# Table of Fermi velocity and volume per atom for crystals that contain titanium

The following table gives Fermi velocity and volume per atom for 11 crystals that contain titanium, as calculated by the unnamed code at the PBEsol level.

```
crystal	structure	mean Fermi velocity (×10⁵ m/s)	volume per atom (Å³)
TiSnSe	P3m1	4.10	20.326
Ti3Sn	Fm-3m	1.98	17.298
TiSe	NiAs type	2.68	16.485
Ti2TaW	F-43m	3.64	16.350
TiAu	Pmma	3.20	16.236
Ti3Mn	Cu3Au type	2.87	15.195
TiPd	Pmma	2.97	15.093
Ti2NiMo	Heusler	3.46	14.054
TiRu2Ge	P4/mmm	3.34	13.764
TiN	P6_3/mmc	4.94	10.927
TiWN2	P-6m2	2.40	9.734
```

Across the listed crystals, volume per atom and Fermi velocity vary without a clear connection. The largest value of volume per atom belongs to TiSnSe (20.326 Å³), the smallest to TiWN2 (9.734 Å³).